Calculated defect formation energy, maximum atomic spin moment and maximum gap near the Fermi level of manganese vacancies

Below are the defect formation energy, maximum atomic spin moment and maximum gap near the Fermi level of 11 manganese vacancies, obtained from PBEsol calculations in Quantum ESPRESSO.

```
crystal    crystal structure                                      defect  defect formation energy (eV)  max. spin moment of an atom (μB)  max. gap near the Fermi level (eV)
Y2Mn2O7                Fd-3m                Mn vacancy, cell of 43 atoms                          9.81                               2.3                                0.64
BaSrMn2O6           P6_3/mmc                Mn vacancy, cell of 39 atoms                          5.79                               2.1                                0.39
BaMnO3                P6_3mc                Mn vacancy, cell of 29 atoms                          4.92                               2.1                                0.46
NaMnO2                   P-1                Mn vacancy, cell of 23 atoms                          3.01                               2.9                                0.46
Li2MnF4                 Cmmm                Mn vacancy, cell of 27 atoms                          2.52                               3.6                                1.06
LiMnO2                  Fddd                Mn vacancy, cell of 31 atoms                          2.02                               3.1                                0.30
MnCr2O4               spinel  Mn vacancy (site 2 of 2), cell of 27 atoms                          1.88                               3.8                                0.41
MnCdS2                   R3m                Mn vacancy, cell of 27 atoms                          1.42                               3.9                                0.28
MgMn3Te4               P-4m2  Mn vacancy (site 1 of 2), cell of 31 atoms                          1.14                               4.1                                0.73
TiMnO3                   R3c                Mn vacancy, cell of 39 atoms                          0.91                               3.8                                0.21
Rb2MnTe2                Ibam                Mn vacancy, cell of 29 atoms                          0.80                               4.1                                0.65
```

A mean maximum atomic spin moment of 2.9 μB is found for the 7 crystals that contain oxygen, compared with 3.9 μB for all others. Ordered by maximum atomic spin moment, the crystals fall roughly into the reverse order of defect formation energy. One departure from this trend concerns the Mn vacancy in Y2Mn2O7 and the Mn vacancy in BaMnO3. Although the maximum atomic spin moment of the Mn vacancy in Y2Mn2O7 is larger (2.3 μB versus 2.1 μB), its defect formation energy is higher (9.81 eV versus 4.92 eV).